The table lists the transverse speed of sound, formation energy, Poisson's ratio and longitudinal speed of sound of 9 crystals that contain sulfur, calculated with AM05 in SIESTA 5.4.2.

| crystal | transverse speed of sound (km/s) | formation energy (eV/atom) | Poisson's ratio | longitudinal speed of sound (km/s) |
|---|---|---|---|---|
| BaCu2S2 (I4/mmm) | 2.536 | -0.9980 | 0.28 | 4.623 |
| CdS (wurtzite) | 1.882 | -0.5975 | 0.36 | 4.079 |
| GeSn2S3 (P-3m1) | 2.744 | -0.4420 | 0.25 | 4.737 |
| Zn2SeS (P-4m2) | 2.408 | -0.6962 | 0.34 | 4.891 |
| LiAl5S8 (F-43m) | 3.871 | -1.1072 | 0.28 | 7.036 |
| Hg3SeS2 (Imm2) | 1.569 | -0.3688 | 0.37 | 3.489 |
| Mg3HgSe2S2 (Cmm2) | 1.899 | -1.0688 | 0.37 | 4.199 |
| Al5AuS8 (F-43m) | 3.069 | -0.9026 | 0.33 | 6.066 |
| CdCuS2 (P3m1) | 1.758 | -0.2492 | 0.40 | 4.234 |

Transverse speed of sound and formation energy tended to move in opposite directions: where the transverse speed of sound was higher, the formation energy was mostly lower. GeSn2S3 and Mg3HgSe2S2 did not follow this tendency. GeSn2S3 had the higher transverse speed of sound of the two (2.744 km/s against 1.899 km/s), but its formation energy of -0.4420 eV/atom was higher than the -1.0688 eV/atom of Mg3HgSe2S2. Although CdS and Mg3HgSe2S2 were nearly matched in transverse speed of sound (1.882 km/s against 1.899 km/s), the formation energy came out at -0.5975 eV/atom for CdS and -1.0688 eV/atom for Mg3HgSe2S2.